Electron affinity, ionisation energy and surface energy of films with (110) faces that contain tellurium

For 17 films with (110) faces that contain tellurium, we calculated the electron affinity, ionisation energy and surface energy with PBEsol, running VASP 6.6.1. Here is what came out.

```
crystal,crystal structure,film,electron affinity (eV),ionisation energy (eV),surface energy (J/m²)
Hg2TeSe(110),Pmc2_1,11.6 Å,4.7,5.07,0.142
LiTeH(110),Pmc2_1,11.2 Å,2.8,4.98,0.157
Pb4TeSe2S(110),P4mm,12.3 Å,3.7,4.45,0.187
Pb3Te2Se(110),I4/mmm,12.7 Å,3.7,4.59,0.200
Ge2Sb2Te5(110),P-1,10.1 Å,4.5,4.70,0.238
WSnTe2S2(110),Imm2,10.7 Å,4.8,4.91,0.239
NbBiTe4(110),Imma,5.7 Å,4.6,4.64,0.249
Pb2TeSe(110),P4mm,9.5 Å,4.1,4.54,0.252
ZnTe(110),zinc blende,4.3 Å,3.0,5.35,0.282
PtSnTe4(110),Imma,5.7 Å,4.4,4.89,0.295
CuTe2I(110),P2_1/c,8.0 Å,5.0,5.13,0.299
MgCdTe2(110),I-42d,11.4 Å,3.7,5.56,0.321
Li2Te(110),antifluorite,11.5 Å,2.6,5.10,0.380
GaCuTe2(110),I-42d,8.5 Å,3.9,4.75,0.397
AlCuTe2(110),I-42d,8.5 Å,4.2,5.05,0.410
BaTe(110),rock salt,9.8 Å,2.6,4.05,0.542
CaTe(110),rock salt,15.6 Å,3.0,4.28,0.690
```

At the top end of the ionisation energy column is MgCdTe2(110) (5.56 eV), and at the bottom end is BaTe(110) (4.05 eV). As far as this table goes, the electron affinity and the ionisation energy look unrelated.